Here are 9 films with (11-20) faces together with their mean nearest-neighbour distance and surface energy. These values are calculated, not measured: the method is SevenNet-l3i5, and the program is SevenNet 0.13.0.

```
crystal,crystal structure,film,mean nearest-neighbour distance (Å),surface energy (J/m²)
ThAl2(11-20),P6/mmm,6.6 Å,2.8002,1.2
FeNi2Pt(11-20),P-6m2,3.9 Å,2.3024,1.9
Hf3N2(11-20),R-3m,9.6 Å,2.1654,1.6
Al4AsP3(11-20),R3m,3.9 Å,2.3383,0.7
Ti2NO(11-20),R-3m,7.5 Å,2.0159,1.9
CoIrSi4(11-20),R-3m,7.7 Å,2.3302,1.3
NiTe(11-20),NiAs type,7.9 Å,2.5343,0.4
TaInSe2(11-20),P-6m2,10.2 Å,2.6803,0.7
Al3Ir(11-20),R-3m,5.8 Å,2.4976,1.2
```

Now compare mean nearest-neighbour distance with surface energy. On the whole, the crystals with a larger mean nearest-neighbour distance are the ones whose surface energy is lower. A departure from this is found for ThAl2(11-20) and Al4AsP3(11-20). Although the mean nearest-neighbour distance of ThAl2(11-20) is larger (2.8002 Å versus 2.3383 Å), its surface energy is higher (1.2 J/m² versus 0.7 J/m²).